The calculations cover 16 crystals of space group P2. They were run with PBEsol in VASP. The table collects the resulting band gap and formation energy.

```
crystal     band gap (eV)  formation energy (eV/atom)
ScTa2AlO8             3.5                     −3.1378
TaAl2PO8              3.5                     −2.7101
YTaNbAlO8             3.4                     −3.0881
HfTi2SnO8             3.1                     −2.8966
KNa5Sb2O8             2.2                     −1.7152
Ti3GeO8               2.1                     −2.7947
TaVAl2O8              1.7                     −2.8378
SiGeSnPbO8            0.9                     −1.6910
AuMo2SbO8             0.7                     −1.5359
Sn2Sb                 0.0                      0.0053
Ge2Sb                 0.0                      0.1828
Sn2Pb                 0.0                      0.0244
GeSn3Pb4              0.0                      0.2087
CrMoBi4               0.0                      0.4094
ZrVSi4                0.0                     −0.5554
ScGeSbTe4             0.0                     −0.3842
```

The highest formation energy in the table is that of CrMoBi4. The lowest is that of ScTa2AlO8. Look at the formation energy and the band gap side by side. Where the formation energy is higher, the band gap is mostly smaller. Compare TaAl2PO8 with HfTi2SnO8. The formation energy of TaAl2PO8 is higher, −2.7101 eV/atom against −2.8966 eV/atom. But the band gap of TaAl2PO8 is larger, 3.5 eV against 3.1 eV. Among the crystals that contain oxygen, 9 in all, the mean formation energy is −2.4897 eV/atom. Among the remaining ones it is −0.0156 eV/atom.